# Crystals that contain aluminium: volume per atom, formation energy and density

For 19 crystals that contain aluminium, the volume per atom, formation energy and density were calculated with PBE+D3(BJ) using VASP, and the results are collected in the table below. The mean atomic mass requires no calculation. It is obtained from the formula of each crystal.

| crystal | structure | volume per atom (Å³) | formation energy (eV/atom) | mean atomic mass (u) | density (g/cm³) |
|---|---|---|---|---|---|
| AlInTe3 | Cm | 29.014 | -0.2658 | 104.9 | 6.0 |
| AlBiS3 | P3m1 | 23.631 | -0.7181 | 66.4 | 4.7 |
| Al3Se2S | Cm | 23.487 | -0.7396 | 45.2 | 3.2 |
| AlAuCl4 | R-3m | 21.147 | -0.5443 | 61.0 | 4.8 |
| AlGa2B3Sb6 | P3m1 | 20.549 | 0.2954 | 77.5 | 6.3 |
| AlGaAsN | P-6m2 | 19.866 | 0.4471 | 46.4 | 3.9 |
| MgAlSi | P4/nmm | 17.334 | -0.0407 | 26.5 | 2.5 |
| AlB3P4 | Imm2 | 16.792 | 0.2478 | 22.9 | 2.3 |
| Al3B5As8 | P3m1 | 16.413 | 0.2283 | 45.9 | 4.6 |
| AlB2P3 | P3m1 | 15.258 | 0.0880 | 23.6 | 2.6 |
| AlGa3B4P4N4 | P-6m2 | 14.667 | -0.1698 | 28.7 | 3.3 |
| VAlSe2O2 | P-6m2 | 14.571 | -0.9518 | 44.6 | 5.1 |
| Al2PN | Amm2 | 14.220 | -0.4654 | 24.7 | 2.9 |
| Al2B4P3N3 | Amm2 | 13.342 | -0.2725 | 19.3 | 2.4 |
| Ga3AlN4 | Imm2 | 12.434 | -0.4002 | 36.5 | 4.9 |
| YAlO3 | P3m1 | 12.041 | -3.0927 | 32.8 | 4.5 |
| AlIn3O6 | R3 | 11.745 | -1.9651 | 46.7 | 6.6 |
| AlB2N3 | Amm2 | 10.881 | -0.7080 | 15.1 | 2.3 |
| AlHO2 | Pnnm | 6.965 | -2.3519 | 15.0 | 3.6 |

A mean density of 2.7 g/cm³ is found for the 5 crystals that contain phosphorus, compared with 4.5 g/cm³ for the rest of the table. Crystals with a higher density tend to have a higher mean atomic mass as well, although the relation is not strict. The tendency does not hold for AlHO2 and MgAlSi. The density is 3.6 g/cm³ for AlHO2 and 2.5 g/cm³ for MgAlSi, but the mean atomic mass of AlHO2, 15.0 u, is lower than the 26.5 u of MgAlSi. The volume per atom of MgAlSi is 17.334 Å³, compared with 6.965 Å³ for AlHO2. This alone explains why MgAlSi is the less dense of the two despite its heavier atoms, since density is obtained by dividing the mean atomic mass by the volume per atom. A further exception is found for Ga3AlN4 and AlGaAsN. Although Ga3AlN4 has the higher density (4.9 g/cm³ against 3.9 g/cm³), its mean atomic mass of 36.5 u is lower than that of AlGaAsN, which is 46.4 u. Since density is the mean atomic mass divided by the volume per atom, heavier atoms can be offset by a larger volume. This is the case for AlGaAsN, whose volume per atom of 19.866 Å³ exceeds the 12.434 Å³ of Ga3AlN4, so that AlGaAsN is the less dense crystal.